For 7 crystals of four elements I ran r2SCAN calculations in VASP 6.6.1. The table shows the resulting band gap on the k-point mesh and maximum atomic spin moment. All geometries had been relaxed with PBE+U before I ran these calculations. Gaps under 0.1 eV are given as zero. The mean atomic mass in the table is taken from the formula and is not a calculation result.

```
crystal       structure  mean atomic mass (u)  gap on the k-point mesh (eV)  max. spin moment of an atom (μB)
V2CrCuO8           C2/m                    29                           0.0                               2.7
TiCrO3F2           Cmcm                    27                           0.0                               2.4
Na3Cr4Co5O16         P1                    30                           0.0                               2.9
CsTlCoF6           Imma                    57                           0.4                               2.8
Mn9Zn2CdO16          C2                    35                           1.0                               4.4
CsGaFeF6           Imma                    41                           1.3                               3.7
Cs2LiVO4         Cmc2_1                    48                           4.1                               0.0
```

The mean atomic mass tells you little about the maximum atomic spin moment in this table. I don't see a consistent pattern. Of all the entries, Mn9Zn2CdO16 comes out with the largest maximum atomic spin moment (4.4 μB), while the smallest maximum atomic spin moment belongs to Cs2LiVO4 (0.0 μB).